## Sheets that contain chlorine compared by band gap and maximum atomic spin moment

The table lists band gap and maximum atomic spin moment for 8 sheets that contain chlorine, calculated at the r2SCAN+rVV10 level with VASP 6.6.1. The calculations use structures previously relaxed with rev-vdW-DF2.

```
crystal,form,band gap (eV),max. spin moment of an atom (μB)
CrPCl,single layer,1.19,2.721
MnCdCl4,single layer,3.16,4.535
CrCl3,2 layers,2.44,2.954
VClO,2 layers,0.16,1.870
TiCl3,2 layers,0.33,0.896
CrClO,single layer,1.51,2.912
Ag2ReCl6,single layer,1.44,2.476
Ni2BrCl3,single layer,1.95,1.569
```

Among these crystals, MnCdCl4 shows the largest band gap and VClO the smallest, with 3.16 eV and 0.16 eV. A larger maximum atomic spin moment tends to go with a larger band gap. The trend does not hold for CrPCl and Ni2BrCl3: with a larger maximum atomic spin moment (2.721 μB against 1.569 μB), CrPCl has a smaller band gap (1.19 eV against 1.95 eV).